We used tblite with GFN1-xTB to calculate the change in volume per atom and distance to the site's neighbours of 10 chromium-doped crystals, and the table summarizes what came out.

```
crystal,crystal structure,defect,change in volume (%),mean distance to neighbours (Å)
WMoS4,P-6m2,"Cr-doped, +3% biaxial strain in the (0001) plane, cell of 24 atoms",-1.00,2.35
W2SeS3,C2/m,"Cr-doped, cell of 24 atoms",-2.14,2.37
W2Mo2Se5S3,P3m1,"Cr-doped, cell of 36 atoms",-1.93,2.39
WMoSe2S2,P3m1,"Cr-doped, cell of 24 atoms",-1.82,2.40
WMoSe3S,P3m1,"Cr-doped, cell of 24 atoms",-2.79,2.40
WSeS,P-6m2,"Cr-doped, cell of 36 atoms",-1.48,2.41
WMo3Se6S2,Cm,"Cr-doped, cell of 24 atoms",-2.93,2.42
WMoSe4,P-6m2,"Cr-doped, cell of 24 atoms",-2.73,2.44
W,bcc,"Cr-doped, cell of 32 atoms",-0.89,2.78
Nb,bcc,"Cr-doped, cell of 32 atoms",-1.73,2.80
```

- Sorting the crystals by distance to the site's neighbours gives no clear ordering of the change in volume per atom.
- The 7 crystals that contain sulfur have a mean distance to the site's neighbours of 2.39 Å, compared with 2.67 Å for the others.
- Cr-doped Nb stands out with the largest distance to the site's neighbours, 2.80 Å, whereas the smallest value, 2.35 Å, is found for Cr-doped WMoS4.
- A similar distance to the site's neighbours, 2.41 Å for Cr-doped WSeS and 2.42 Å for Cr-doped WMo3Se6S2, does not mean a similar change in volume per atom here: the values are −1.48 % and −2.93 %.